## Results for crystals of the Cu3Au type that contain platinum: Grüneisen parameter, Young's modulus and bulk modulus

For 8 crystals of the Cu3Au type that contain platinum, the Grüneisen parameter, Young's modulus and bulk modulus come from calculations with PBEsol in VASP 6.6.1. The table collects them.

\begin{tabular}{lrrr}
\hline
crystal & Grüneisen parameter at 300 K & Young's modulus (GPa) & bulk modulus (GPa) \\
\hline
LuPt3 & 2.3 & 249.6 & 211 \\
ZrPt3 & 2.4 & 308.9 & 251 \\
Pt3Rh & 2.5 & 263.3 & 291 \\
PdPt3 & 2.5 & 198.2 & 269 \\
AgPt3 & 2.5 & 204.1 & 242 \\
Pt3Ru & 2.5 & 321.7 & 303 \\
PtIr3 & 2.6 & 486.6 & 364 \\
Pt3Pb & 3.1 & 143.0 & 205 \\
\hline
\end{tabular}

Pt3Pb has the largest Grüneisen parameter in the table, 3.1. LuPt3 has the smallest, 2.3. The bulk modulus does not follow the Grüneisen parameter in any clear way here.